## The band gap and ionisation energy of films with (11-20) faces, calculated

For 7 films with (11-20) faces, the table shows band gap and ionisation energy. These are results of PBE calculations run in CP2K 2026.2.

```
crystal            crystal structure             film  band gap (eV)  ionisation energy (eV)
GeTe(11-20)                      R3m            8.4 Å            0.7                    4.70
Ge2SnTe2Se(11-20)               P3m1            8.4 Å            0.7                    4.89
Si3Sn(11-20)                     R3m  6.1 Å, H-capped            1.6                    4.89
CuAgCl2(11-20)                  P3m1            5.9 Å            1.4                    5.51
CuAgBr2(11-20)                   R3m            6.3 Å            1.6                    5.54
AlGaO3(11-20)                    R3c            7.4 Å            2.1                    7.06
SrSb2O6(11-20)                 P-31m           10.7 Å            1.9                    7.23
```

- At the top of the range in ionisation energy stands SrSb2O6(11-20), with 7.23 eV. At the bottom stands GeTe(11-20), with 4.70 eV.
- On the whole, the ionisation energy is higher where the band gap is larger.
- One exception: Si3Sn(11-20) has a larger band gap than CuAgCl2(11-20), 1.6 eV against 1.4 eV, but a lower ionisation energy, 4.89 eV against 5.51 eV.